**A table of effective electron mass and mean nearest-neighbour distance for sheets that contain selenium**

The values in the following table, the effective electron mass and mean nearest-neighbour distance of 11 sheets that contain selenium, were obtained from r2SCAN+D3(BJ) calculations in GPAW.

```
crystal           form  electron mass (mₑ)  mean nearest-neighbour distance (Å)
In2TeSe       3 layers               0.158                               2.7351
InSe          3 layers               0.161                               2.6603
SnSe2         2 layers               0.314                               2.7095
GeSn2Se6      2 layers               0.316                               2.6272
CdSnSe2   single layer               0.318                               2.6217
WSeS          2 layers               0.327                               2.4492
GaSe          2 layers               0.332                               2.4456
SnSeS         2 layers               0.347                               2.6251
Sn2SeS3       2 layers               0.365                               2.5820
AlSe          2 layers               0.376                               2.4507
MoSe2         2 layers               0.534                               2.5337
```

The effective electron mass and the mean nearest-neighbour distance largely run against each other: a larger effective electron mass usually comes with a smaller mean nearest-neighbour distance. Not every pair fits, however. Compared with WSeS, Sn2SeS3 has the larger effective electron mass, 0.365 mₑ against 0.327 mₑ, and still its mean nearest-neighbour distance of 2.5820 Å is larger than the 2.4492 Å of WSeS. Another counterexample follows from comparing MoSe2 with GaSe. Although the effective electron mass of MoSe2 is larger (0.534 mₑ against 0.332 mₑ), the mean nearest-neighbour distance of MoSe2 is larger, with 2.5337 Å compared with 2.4456 Å for GaSe. The effective electron mass ranges from 0.158 mₑ for In2TeSe up to 0.534 mₑ for MoSe2.